**Density and volume per atom for a set of crystals of space group I-4**

Here are the density and volume per atom I calculated for 8 crystals of space group I-4, using PET-OMat-S as implemented in UPET.

```
crystal     density (g/cm³)  volume per atom (Å³)
Sc2CdTe4              4.443                38.054
AlGaCu2Te4            5.424                28.096
Mg2GeSe4              3.845                26.969
Ga2CdS4               3.819                23.612
Al2HgS4               3.885                23.371
AlGaCu2Se4            5.002                22.397
MgSO4                 1.864                17.867
ScGaB2N4              4.564                 8.748
```

The density and the volume per atom do not seem to be connected in any obvious way here. Dividing the mean atomic mass by the volume per atom gives the density, and with u and Å³ as units, one multiplies by 1.6605 to express it in g/cm³. Of all the crystals in the table, Sc2CdTe4 has the largest volume per atom, at 38.054 Å³, while ScGaB2N4 has the smallest, at 8.748 Å³.